### Crystals of two elements: Fermi velocity and density of states near the Fermi level

Using v2-sregTM in VASP, we calculated the Fermi velocity and density of states near the Fermi level of 12 crystals of two elements, and the results are listed below. For the record, PBEsol was used to relax the crystal structures before these values were calculated. Unlike the other columns, the mean atomic mass comes straight from the formula rather than from the calculations.

```
crystal             mean Fermi velocity (×10⁵ m/s)  mean atomic mass (u)  DOS within 0.2 eV of the Fermi level (states/eV per atom)
HfSe (NiAs type)                             5.262                 128.7                                                       0.26
TiPt (P2_1/m)                                3.571                 121.5                                                       0.85
TiIr (Pmma)                                  4.149                 120.0                                                       0.81
VPd3 (I4/mmm)                                3.229                  92.6                                                       0.76
NiAg (P4/mmm)                                3.181                  83.3                                                       1.08
TiPd (P2_1/m)                                3.032                  77.1                                                       1.05
FeSe (NiAs type)                             2.973                  67.4                                                       1.00
FeCo3 (Cu3Au type)                           4.043                  58.2                                                       0.73
MnNi (CsCl type)                             3.118                  56.8                                                       0.76
TiCo3 (Cu3Au type)                           2.705                  56.2                                                       0.94
TiCu (Pmma)                                  3.040                  55.7                                                       0.97
AlCo3 (Cu3Au type)                           2.734                  50.9                                                       0.72
```

For Fermi velocity, the extremes are HfSe (5.262 ×10⁵ m/s), with the highest value, and TiCo3 (2.705 ×10⁵ m/s), with the lowest value. On the whole, Fermi velocity and mean atomic mass go together here: where the Fermi velocity is higher, the mean atomic mass is usually higher too. Exceptions exist. Take FeCo3: its Fermi velocity, 4.043 ×10⁵ m/s, is higher than that of NiAg, 3.181 ×10⁵ m/s. Yet its mean atomic mass, 58.2 u, is lower than that of NiAg, 83.3 u.